# Point defects in crystals that contain aluminium: maximum shift of a host atom and outward shift of the neighbours

I calculated the maximum shift of a host atom and outward shift of the neighbours of 10 point defects in crystals that contain aluminium with MACE-MPA-0 in MACE 0.3.16, and the table below lists the results.

```
crystal,crystal structure,defect,max. shift of a host atom (Å),mean outward shift of neighbours (Å)
AlAs,zinc blende,"Al vacancy, cell of 31 atoms",0.24,-0.24
SrAl4,I4/mmm,"Al vacancy (5-fold site), cell of 24 atoms",0.22,-0.20
TaAlO4,P2/c,"O vacancy (next to 1 Al and 2 Ta), cell of 23 atoms",0.21,0.12
GaAlN2,Cm,"Ga vacancy (site 3 of 3), cell of 35 atoms",0.20,0.18
CeAl2,cubic Laves,"Ce-on-Al antisite, cell of 24 atoms",0.14,0.13
AlW3Mo2N6,Cm,"N vacancy (next to 1 Al, 1 Mo and 4 W), cell of 35 atoms",0.10,-0.04
Sc4AlN5,R-3m,"N vacancy (site 3 of 3), cell of 39 atoms",0.09,0.09
AlAg,R-3m,"Ag-on-Al antisite, cell of 32 atoms",0.09,0.02
Nb2Al3Ni,P6_3/mmc,"Al-on-Nb antisite, cell of 36 atoms",0.03,0.02
Al5CuWMo,P4/mmm,"Cu vacancy, cell of 31 atoms",0.02,-0.01
```

Of all entries, the Al vacancy in AlAs comes out with the largest maximum shift of a host atom (0.24 Å), while the Cu vacancy in Al5CuWMo has the smallest (0.02 Å). In this set the maximum shift of a host atom does not follow the outward shift of the neighbours in any clear way.